All 13 crystals of space group Cm in the table were calculated in VASP 6.6.1 with PBEsol, and the effective electron mass and effective hole mass given are the resulting values.

```
crystal       electron mass (mₑ)  hole mass (mₑ)
Mn2TeSe                    1.623            1.64
Ga4Te2Se3S                 0.329            0.39
In2SiGeO7                  0.294            1.96
Si5Ge3                     0.268            0.17
Al2GaInAs2P2               0.168            0.26
Zn6Cd2SeS7                 0.147            0.43
Zn3CdSeS3                  0.139            0.35
Zn4TeSe2S                  0.108            0.23
AlInAsP                    0.102            0.23
Cd6TeSe2S3                 0.074            0.21
Cd2TeS                     0.067            0.20
Al3Ga2InSb6                0.041            0.09
AlGa3In2As5P               0.039            0.09
```

Broadly speaking, crystals whose effective hole mass is larger mostly have a larger effective electron mass too. This does not hold for Zn4TeSe2S and Si5Ge3. The effective hole mass of Zn4TeSe2S is larger (0.23 mₑ against 0.17 mₑ), but its effective electron mass of 0.108 mₑ is smaller than the 0.268 mₑ of Si5Ge3. The effective electron mass ranges from 0.039 mₑ for AlGa3In2As5P up to 1.623 mₑ for Mn2TeSe.